Calculated maximum atomic spin moment, density, degree of spin polarisation near the Fermi level and formation energy of crystals that contain cobalt

This table contains 9 crystals that contain cobalt and their maximum atomic spin moment, density, degree of spin polarisation near the Fermi level and formation energy, each calculated with rSCAN in VASP.

| crystal | structure | max. spin moment of an atom (μB) | density (g/cm³) | degree of spin polarisation (%) | formation energy (eV/atom) |
|---|---|---|---|---|---|
| MnCo2Pb | Heusler | 3.555 | 11.361 | 13.7 | 0.15 |
| CoNiRu2 | P4/mmm | 2.040 | 10.774 | 7.0 | 0.25 |
| CoNi2Sn | Heusler | 1.788 | 9.595 | 69.3 | 0.04 |
| MnCo2Sn | Heusler | 3.440 | 9.228 | 27.3 | -0.18 |
| MnInCo2 | Heusler | 3.453 | 8.882 | 56.9 | -0.01 |
| FeCo | Cmmm | 2.801 | 8.465 | 49.1 | -0.12 |
| FeCo | Pmm2 | 2.893 | 8.457 | 57.5 | -0.12 |
| Fe2CoNi | P4/mmm | 3.040 | 8.386 | 72.5 | -0.09 |
| Al2CoNi | P4/mmm | 0.719 | 6.175 | 26.5 | -0.63 |

- The density is mostly higher where the formation energy is higher, though not in every case.
- The tendency does not hold for Fe2CoNi and MnCo2Sn. Although Fe2CoNi has the higher formation energy, -0.09 eV/atom compared with -0.18 eV/atom, its density of 8.386 g/cm³ is lower than the 9.228 g/cm³ of MnCo2Sn.
- At 0.25 eV/atom, the formation energy of CoNiRu2 is the highest in the set. That of Al2CoNi, -0.63 eV/atom, is the lowest.